### Computed work function and surface energy for films that contain silicon

Calculations with PBEsol, carried out in GPAW 26.7.0, provide the work function and surface energy of the 13 films that contain silicon listed below.

| crystal | crystal structure | film | work function (eV) | surface energy (J/m²) |
|---|---|---|---|---|
| Si7C(11-20) | P3m1 | 5.4 Å | 4.976 | 1.0 |
| CoWSi(100) | Pnma | 12.0 Å | 4.898 | 3.6 |
| Pd2SiGe(100) | P2_1 | 14.8 Å | 4.637 | 0.8 |
| Si2GeC(010) | Cm | 8.6 Å | 4.624 | 0.8 |
| WSi2(001) | I4/mmm | 15.6 Å | 4.492 | 2.8 |
| TaSi2C3(11-20) | P3m1 | 8.5 Å | 4.402 | 1.3 |
| Si3Sn2C(010) | Imm2 | 11.8 Å | 4.389 | 1.1 |
| TiTaSi3Ge(100) | C2 | 6.3 Å | 4.378 | 2.1 |
| TiTaSi2Ge2(100) | C2 | 4.2 Å | 4.377 | 1.7 |
| LaIrSi3(100) | I4mm | 4.3 Å | 4.219 | 1.5 |
| YTaSi2(010) | Pmc2_1 | 15.9 Å | 3.284 | 1.7 |
| Zr2Si(100) | I4/mcm | 13.1 Å | 2.933 | 2.7 |
| BaSi(001) | Cmcm | 6.1 Å | 2.682 | 0.7 |

At 4.976 eV, the work function of Si7C(11-20) is the largest in this set. That of BaSi(001), at 2.682 eV, is the smallest. The surface energy and the work function of these crystals do not appear to be related in any clear way.